### Values of maximum zone-centre phonon frequency without LO shift and lattice parameter a calculated for crystals of space group P3_221

Below are the maximum zone-centre phonon frequency without LO shift and lattice parameter a of 8 crystals of space group P3_221, obtained from PET-OMat-S calculations in UPET 0.3.1.

```
crystal  max. phonon at Γ, no LO shift (cm⁻¹)   a (Å)
Te                                      133.7  4.5699
HgTe                                    169.5  4.7320
HgSe                                    217.4  4.5127
GeO2                                    885.5  5.0904
HfO2                                    939.1  6.1779
TiO2                                    965.4  5.7651
SiO2                                   1134.1  5.0092
CO2                                    1153.2  4.0799
```

At the top of the maximum zone-centre phonon frequency without LO shift scale stands CO2 with 1153.2 cm⁻¹, at the bottom Te with 133.7 cm⁻¹. Knowing the maximum zone-centre phonon frequency without LO shift of a crystal in this set says little about its lattice parameter a.